Calculations with LDA in VASP gave the work function and mean nearest-neighbour distance of 13 films that contain cadmium, which are collected in the table.

<table>
<tr><th>crystal</th><th>crystal structure</th><th>film</th><th>work function (eV)</th><th>mean nearest-neighbour distance (Å)</th></tr>
<tr><td>Cd3NiO4(110)</td><td>–</td><td>14 Å, Ni at the surface</td><td>5.425</td><td>2.04</td></tr>
<tr><td>Cd2SeS(110)</td><td>P4/mmm</td><td>8.2 Å</td><td>5.273</td><td>2.67</td></tr>
<tr><td>CdNiPt2(010)</td><td>C2/m</td><td>5.5 Å</td><td>5.037</td><td>2.54</td></tr>
<tr><td>Mg2CdSn3(100)</td><td>–</td><td>11 Å, Cd at the surface</td><td>4.330</td><td>2.90</td></tr>
<tr><td>InCdAg(110)</td><td>Fmmm</td><td>4.7 Å</td><td>4.314</td><td>2.78</td></tr>
<tr><td>Li3Zn5Cd2(001)</td><td>–</td><td>7 Å, Cd at the surface</td><td>4.249</td><td>2.59</td></tr>
<tr><td>Mg3Cd(111)</td><td>Cu3Au type</td><td>7.5 Å</td><td>4.049</td><td>3.06</td></tr>
<tr><td>Mg9CdHg2(111)</td><td>–</td><td>8 Å, Hg at the surface</td><td>4.042</td><td>3.02</td></tr>
<tr><td>Mg9CdBi2(111)</td><td>–</td><td>8 Å, Bi at the surface</td><td>4.030</td><td>3.05</td></tr>
<tr><td>Mg9CdAg2(111)</td><td>–</td><td>8 Å, Ag at the surface</td><td>3.990</td><td>2.98</td></tr>
<tr><td>Mg5Al6Cd4(11-20)</td><td>–</td><td>7 Å, Cd at the surface</td><td>3.913</td><td>2.87</td></tr>
<tr><td>SrMgScCd(110)</td><td>–</td><td>8 Å, Sr at the surface</td><td>3.294</td><td>3.01</td></tr>
<tr><td>Ba2SrMg3Sc3Cd3(110)</td><td>–</td><td>8 Å, Ba at the surface</td><td>3.038</td><td>3.03</td></tr>
</table>

A larger mean nearest-neighbour distance mostly goes together with a smaller work function in this table. Against the tendency, Mg3Cd(111) shows a larger mean nearest-neighbour distance than Mg5Al6Cd4(11-20) (3.06 Å against 2.87 Å) together with a larger work function (4.049 eV against 3.913 eV).

A nearly equal mean nearest-neighbour distance (3.02 Å for Mg9CdHg2(111), 3.03 Å for Ba2SrMg3Sc3Cd3(110)) does not bring an equal work function here: the values are 4.042 eV and 3.038 eV. The mean work function is 3.836 eV among the 8 crystals that contain magnesium and 4.860 eV among the remainder. Of all entries, Cd3NiO4(110) has the largest work function (5.425 eV) and Ba2SrMg3Sc3Cd3(110) the smallest (3.038 eV).